### Substitution energy, distance to the site's neighbours and change in volume per atom of phosphorus-doped crystals

The table lists substitution energy, distance to the site's neighbours and change in volume per atom for 16 phosphorus-doped crystals, calculated with SevenNet-l3i5 in SevenNet.

| crystal | crystal structure | defect | substitution energy (eV) | mean distance to neighbours (Å) | change in volume (%) |
|---|---|---|---|---|---|
| Al3GaO6 | Cm | P-doped, cell of 30 atoms | 5.684 | 2.2515 | 3.841 |
| Ti2AlN | P6_3/mmc | P-doped, cell of 32 atoms | 2.227 | 2.2907 | 3.801 |
| TaNbO5 | P2/m | P-doped, cell of 28 atoms | 6.102 | 2.2437 | 3.219 |
| IrO2 | Pa-3 | P-doped, cell of 24 atoms | 1.937 | 2.0446 | 3.141 |
| RuO2 | P4_2/mnm | P-doped, cell of 24 atoms | 2.539 | 2.1676 | 2.874 |
| Ti2CN | R-3m | P-doped, cell of 28 atoms | 0.855 | 2.3242 | 2.706 |
| ZnS | wurtzite | P-doped, cell of 36 atoms | 1.809 | 2.3205 | 0.579 |
| Pb3SeS2 | I4/mmm | P-doped, cell of 30 atoms | 1.242 | 2.9491 | 0.196 |
| Na6ZnSe4 | P6_3mc | P-doped, cell of 44 atoms | 2.196 | 2.3512 | 0.104 |
| Ti2Pt2SiGe | R3m | P-doped, cell of 24 atoms | 0.217 | 2.5740 | −0.007 |
| Si3C | R3m | P-doped, cell of 28 atoms | −0.298 | 1.8348 | −0.086 |
| YSe | rock salt | P-doped, cell of 32 atoms | −0.301 | 2.7621 | −0.132 |
| Ag2HgGeTe3S | Cm | P-doped, cell of 32 atoms | 0.789 | 2.4215 | −0.302 |
| Si3Ge5 | Cm | P-doped, cell of 32 atoms | −0.025 | 2.4179 | −0.674 |
| In2SbAs | I-42d | P-doped, cell of 32 atoms | −0.033 | 2.6328 | −0.728 |
| Pb4SeS3 | Pmmm | P-doped, cell of 32 atoms | 1.311 | 2.9530 | −1.014 |

Crystals with a larger change in volume per atom mostly have a higher substitution energy as well. The tendency does not hold for P-doped Si3C and P-doped Pb4SeS3. The change in volume per atom of P-doped Si3C is larger, at −0.086 % against −1.014 %, but its substitution energy is lower: −0.298 eV against 1.311 eV. A close match in change in volume per atom does not mean a close substitution energy: P-doped Al3GaO6 (3.841 %, 5.684 eV) and P-doped Ti2AlN (3.801 %, 2.227 eV) show this.